## The volume per atom and elastic constant C12 of crystals with the fcc structure

The following data cover 16 crystals with the fcc structure. Their volume per atom and elastic constant C12 were calculated with r2SCAN, using GPAW 26.7.0.

| crystal | volume per atom (Å³) | C12 (GPa) |
|---|---|---|
| In | 26.055 | 44 |
| Zr | 23.269 | 78 |
| Hf | 22.577 | 86 |
| Li | 21.102 | 12 |
| Au | 17.797 | 147 |
| Ag | 17.366 | 93 |
| Ti | 17.328 | 102 |
| Pt | 15.407 | 240 |
| Pd | 15.036 | 171 |
| Ir | 14.230 | 237 |
| Rh | 13.956 | 195 |
| Ru | 13.627 | 239 |
| Cu | 11.556 | 143 |
| Co | 10.927 | 176 |
| Ni | 10.549 | 176 |
| Mn | 10.515 | 235 |

On the whole, a higher elastic constant C12 goes with a smaller volume per atom. Pt is an exception: its elastic constant C12 is higher than that of Co (240 GPa against 176 GPa), yet its volume per atom is larger (15.407 Å³ against 10.927 Å³). The volume per atom ranges from 10.515 Å³ for Mn to 26.055 Å³ for In.